**Bulk modulus, longitudinal speed of sound and shear modulus across crystals of space group P3m1 that contain oxygen**

For 17 crystals of space group P3m1 that contain oxygen, the bulk modulus, longitudinal speed of sound and shear modulus given below were calculated at the MACE-MPA-0 level using MACE.

| crystal | bulk modulus (GPa) | longitudinal speed of sound (km/s) | shear modulus (GPa) |
|---|---|---|---|
| Sr3ZrTiRuO9 | 151 | 6.79 | 74 |
| LaGdSO2 | 104 | 5.23 | 54 |
| ScAlO3 | 87 | 6.76 | 52 |
| Mg3ZnO4 | 122 | 7.35 | 48 |
| LaGdTeO2 | 87 | 4.49 | 43 |
| MgZn5O6 | 129 | 6.07 | 41 |
| GdLuO3 | 152 | 4.64 | 37 |
| MgZn4CuO6 | 127 | 5.89 | 34 |
| La5YO9 | 110 | 4.81 | 28 |
| LaCeO3 | 104 | 4.53 | 27 |
| Mg3Cd5O8 | 92 | 4.93 | 26 |
| Zn2HgO3 | 105 | 4.33 | 26 |
| Zn2CdCuO4 | 113 | 4.99 | 24 |
| Zn3HgO4 | 108 | 4.42 | 22 |
| MgHgO2 | 84 | 3.94 | 20 |
| NaCu4SO3 | 67 | 4.17 | 17 |
| CsScWMoO8 | 22 | 3.43 | 16 |

In terms of longitudinal speed of sound, Mg3ZnO4 (7.35 km/s) and CsScWMoO8 (3.43 km/s) mark the two ends of the range. The table shows a tendency for longitudinal speed of sound and shear modulus to increase together: where the longitudinal speed of sound is higher, the shear modulus is mostly higher.

Zn2CdCuO4 and LaGdTeO2 run against this tendency. The longitudinal speed of sound of Zn2CdCuO4 is higher (4.99 km/s against 4.49 km/s), yet its shear modulus is lower (24 GPa against 43 GPa). A mean longitudinal speed of sound of 4.23 km/s is found for the 3 entries that contain mercury, as against 5.29 km/s for the others.